The table lists the ionisation energy, band gap and electron affinity of 9 films that contain tantalum, calculated with HSE06 in VASP. All structures had first been relaxed, using r2SCAN.

```
crystal        crystal structure    film  ionisation energy (eV)  band gap (eV)  electron affinity (eV)
Ta2CoO6(001)            P4_2/mnm   9.0 Å                     7.4          3.513                    3.88
TaVO5(001)                P2_1/m  12.4 Å                     6.9          1.888                    4.97
TaAs(110)                 I4_1md   6.1 Å                     4.2          0.151                    4.06
Mg2TaN3(010)                C2/m  13.9 Å                     5.0          1.168                    3.88
LiTaO2(11-20)           P6_3/mmc   7.2 Å                     3.2          0.649                    2.57
TaInO4(010)                 P2/c  11.6 Å                     8.1          4.757                    3.33
ScTaO4(010)                  P-1   5.1 Å                     4.8          3.587                    1.20
LiTaO3(11-20)                R3c   5.2 Å                     7.4          5.431                    1.94
TaNbP2(010)                   Pc   9.4 Å                     4.1          0.216                    3.86
```

Band gap and ionisation energy tend to rise together, with a larger band gap mostly paired with a higher ionisation energy. Against this tendency, LiTaO2(11-20) has a larger band gap than TaAs(110) (0.649 eV against 0.151 eV) and yet a lower ionisation energy (3.2 eV against 4.2 eV). For the 6 crystals that contain oxygen, the mean band gap is 3.304 eV. For the rest it is 0.512 eV.